This entry collects 7 point defects in crystals that contain arsenic. For each one I list the substitution energy, change in volume per atom and maximum gap near the Fermi level, calculated in VASP at the PBE level.

```
crystal,crystal structure,defect,substitution energy (eV),change in volume (%),max. gap near the Fermi level (eV)
Al3B2As3P2,R3m,"Si-doped, cell of 30 atoms",2.2,0.452,0.4
AlGa2As3,C222,"Si-doped, cell of 24 atoms",1.6,-0.111,0.6
Ga3As2P,P3m1,"Be-doped, cell of 24 atoms",0.6,-2.683,0.7
Ga6AsP5,R3,"Si-doped, cell of 24 atoms",1.4,-0.384,0.8
CaMgAsBr,Pmm2,"S-doped, cell of 32 atoms",-0.9,-0.718,0.9
Al2AsP,P3m1,"Ge-doped, cell of 36 atoms",1.8,0.407,1.0
B6As,R-3m,"Ge-doped, cell of 28 atoms",3.0,4.895,1.8
```

Crystals with a larger change in volume per atom mostly have a higher substitution energy as well, though not in every case. One exception is S-doped CaMgAsBr: its change in volume per atom is larger than that of Be-doped Ga3As2P (−0.718 % against −2.683 %), yet its substitution energy is lower (−0.9 eV against 0.6 eV). Ge-doped B6As has the largest change in volume per atom in the table (4.895 %), and Be-doped Ga3As2P has the smallest change in volume per atom (−2.683 %). Mean change in volume per atom: −1.059 % over the 3 crystals that contain gallium, 1.259 % over all others.

These are neutral defects, and their energies assume atoms are exchanged with the pure elements.